### Bulk modulus, Young's modulus and minimum optical phonon frequency for a set of crystals that contain boron

This table holds 11 crystals that contain boron. For each one it gives the bulk modulus, Young's modulus and minimum optical phonon frequency, as calculated with SevenNet-l3i5 in SevenNet.

```json
[
  {"crystal": "Nb2BC", "structure": "R-3m", "bulk modulus (GPa)": 288.79, "Young's modulus (GPa)": 400.4, "min. optical phonon at Γ (cm⁻¹)": 187.0},
  {"crystal": "FeW3B8", "structure": "P3m1", "bulk modulus (GPa)": 325.16, "Young's modulus (GPa)": 296.7, "min. optical phonon at Γ (cm⁻¹)": 55.0},
  {"crystal": "Rh3OsB8", "structure": "Amm2", "bulk modulus (GPa)": 282.74, "Young's modulus (GPa)": 296.2, "min. optical phonon at Γ (cm⁻¹)": 134.7},
  {"crystal": "W5SiB2", "structure": "I4/mcm", "bulk modulus (GPa)": 332.84, "Young's modulus (GPa)": 275.2, "min. optical phonon at Γ (cm⁻¹)": 86.6},
  {"crystal": "FeCoB2", "structure": "Amm2", "bulk modulus (GPa)": 278.02, "Young's modulus (GPa)": 255.8, "min. optical phonon at Γ (cm⁻¹)": 204.9},
  {"crystal": "Fe3CoB4", "structure": "Pm", "bulk modulus (GPa)": 246.83, "Young's modulus (GPa)": 254.8, "min. optical phonon at Γ (cm⁻¹)": 163.9},
  {"crystal": "CoNi2B3", "structure": "Amm2", "bulk modulus (GPa)": 275.46, "Young's modulus (GPa)": 223.2, "min. optical phonon at Γ (cm⁻¹)": 91.9},
  {"crystal": "Fe3NiB4", "structure": "Imm2", "bulk modulus (GPa)": 151.96, "Young's modulus (GPa)": 213.6, "min. optical phonon at Γ (cm⁻¹)": 122.8},
  {"crystal": "Mn2InB2", "structure": "Cmmm", "bulk modulus (GPa)": 159.77, "Young's modulus (GPa)": 159.9, "min. optical phonon at Γ (cm⁻¹)": 85.3},
  {"crystal": "ZnNiB", "structure": "Pmn2_1", "bulk modulus (GPa)": 184.07, "Young's modulus (GPa)": 139.1, "min. optical phonon at Γ (cm⁻¹)": 95.2},
  {"crystal": "LaSiB12", "structure": "P4/mmm", "bulk modulus (GPa)": 162.89, "Young's modulus (GPa)": 126.4, "min. optical phonon at Γ (cm⁻¹)": -242.2}
]
```

- The bulk modulus and the Young's modulus tend to rise together. A higher bulk modulus usually comes with a higher Young's modulus.
- Nb2BC and W5SiB2 are a counterexample. With 332.84 GPa against 288.79 GPa, W5SiB2 has the higher bulk modulus. But its Young's modulus is lower: 275.2 GPa, against 400.4 GPa for Nb2BC.
- Compare ZnNiB with Fe3NiB4 as well. Their bulk moduli are 184.07 GPa and 151.96 GPa, so the bulk modulus of ZnNiB is higher. Their Young's moduli are 139.1 GPa and 213.6 GPa. The Young's modulus of ZnNiB is thus lower, which again goes against the trend.

Look for negative numbers in the frequency column. Each one is an imaginary frequency. A structure with such a frequency is not stable in this form.